Computed mean nearest-neighbour distance and surface energy for films with (111) faces

I calculated the mean nearest-neighbour distance and surface energy of 8 films with (111) faces with EAM in LAMMPS 22 Jul 2025, and the table below lists the results.

```
crystal     crystal structure    film  mean nearest-neighbour distance (Å)  surface energy (J/m²)
Al(111)                   fcc  18.7 Å                                2.861                  0.871
Al3Ag(111)         Cu3Au type  18.8 Å                                2.840                  0.954
Au(111)                   fcc  21.2 Å                                2.827                  1.197
Pd(111)                   fcc  15.7 Å                                2.717                  1.215
Pt(111)                   fcc   4.5 Å                                2.607                  1.372
Co3W(111)          Cu3Au type   4.1 Å                                2.460                  1.794
Fe(111)                   bcc   7.4 Å                                2.449                  1.996
Co(111)                   fcc  16.2 Å                                2.489                  2.333
```

Of all rows, Co(111) shows the highest surface energy, at 2.333 J/m². The lowest surface energy belongs to Al(111), at 0.871 J/m². Crystals with a larger mean nearest-neighbour distance mostly have a lower surface energy, though not in every case. I note Co(111) as an exception. Against Co3W(111), it has the larger mean nearest-neighbour distance (2.489 Å against 2.460 Å), while its surface energy is higher (2.333 J/m² against 1.794 J/m²).